Values of mean nearest-neighbour distance, longitudinal speed of sound, bulk modulus and transverse speed of sound for 10 crystals that contain nickel. They were calculated in LAMMPS 22 Jul 2025 with EAM.

| crystal | structure | mean nearest-neighbour distance (Å) | longitudinal speed of sound (km/s) | bulk modulus (GPa) | transverse speed of sound (km/s) |
|---|---|---|---|---|---|
| FeNi2Pt | Pmma | 2.4828 | 4.4 | 182 | 2.0 |
| Co3Ni3Cu2 | Pmm2 | 2.4896 | 5.4 | 163 | 2.8 |
| Co4Ni3Cu5 | Pmm2 | 2.4964 | 5.1 | 144 | 2.7 |
| CoNi2Pt | C2/m | 2.5045 | 4.6 | 200 | 2.2 |
| Co2NiPt | Amm2 | 2.5161 | 4.6 | 209 | 2.1 |
| FeNi2Pt | Cmmm | 2.5206 | 4.5 | 195 | 2.1 |
| Al5Ni2 | R-3m | 2.5373 | 6.5 | 116 | 3.4 |
| NiPd | C2/m | 2.5720 | 4.5 | 155 | 2.1 |
| Al5Ni | P2/m | 2.6313 | 6.3 | 97 | 3.2 |
| CoNiPd2 | Cmmm | 2.6368 | 4.9 | 174 | 2.3 |

The transverse speed of sound mostly runs against the bulk modulus. A higher bulk modulus tends to mean a lower transverse speed of sound. An example that breaks the trend is CoNi2Pt, whose bulk modulus of 200 GPa is higher than the 182 GPa of FeNi2Pt (Pmma), but whose transverse speed of sound of 2.2 km/s is higher than the 2.0 km/s of FeNi2Pt (Pmma). The highest bulk modulus is that of Co2NiPt, at 209 GPa. The lowest bulk modulus is that of Al5Ni, at 97 GPa.